Crystals that contain cobalt: elastic constant C12, Poisson's ratio, elastic constant C33 and Debye temperature

This table brings together 16 crystals that contain cobalt and reports their elastic constant C12, Poisson's ratio, elastic constant C33 and Debye temperature, which we compute with PET-OMat-S in UPET.

| crystal | C12 (GPa) | Poisson's ratio | C33 (GPa) | elastic Debye temperature (K) |
|---|---|---|---|---|
| Fe2Co7Pd (P3m1) | 140 | 0.3386 | 263.9 | 358 |
| InFe2Co4Ge (P4/nmm) | 81 | 0.3382 | 206.9 | 379 |
| CoNiMoSi3 (R3m) | 117 | 0.3341 | 260.8 | 453 |
| Fe3Co2Pd (P4/mmm) | 127 | 0.3252 | 239.0 | 403 |
| CoNiPd4 (P4/nmm) | 90 | 0.3251 | 205.3 | 338 |
| ZrCoSi2 (P4/mmm) | 113 | 0.3217 | 219.0 | 411 |
| Co6Ag (P-3m1) | 138 | 0.3199 | 283.6 | 397 |
| Mn5Co4Pt (P4/mmm) | 138 | 0.3196 | 295.1 | 422 |
| CoCu2Ru (P3m1) | 127 | 0.3045 | 280.8 | 403 |
| CoCuPt (I4mm) | 95 | 0.3019 | 213.3 | 349 |
| Co5Ni4Pt (P3m1) | 144 | 0.2977 | 345.2 | 434 |
| TiAl3Co (P3m1) | 98 | 0.2916 | 219.3 | 485 |
| Mn4Co3Ni (P4/mmm) | 124 | 0.2811 | 241.8 | 470 |
| CoRu (P4/mmm) | 85 | 0.2532 | 348.4 | 506 |
| Ti5Al10Co (P4mm) | 77 | 0.2330 | 189.9 | 575 |
| Mn3Fe8Co (R32) | 101 | 0.2123 | 371.4 | 563 |

The Poisson's ratio ranges from 0.2123 for Mn3Fe8Co to 0.3386 for Fe2Co7Pd. As a rule, the crystals with the higher Debye temperature show the lower Poisson's ratio. CoNiMoSi3 and CoCuPt run against this trend: CoNiMoSi3 has the higher Debye temperature (453 K against 349 K), yet its Poisson's ratio is higher, 0.3341 against 0.3019.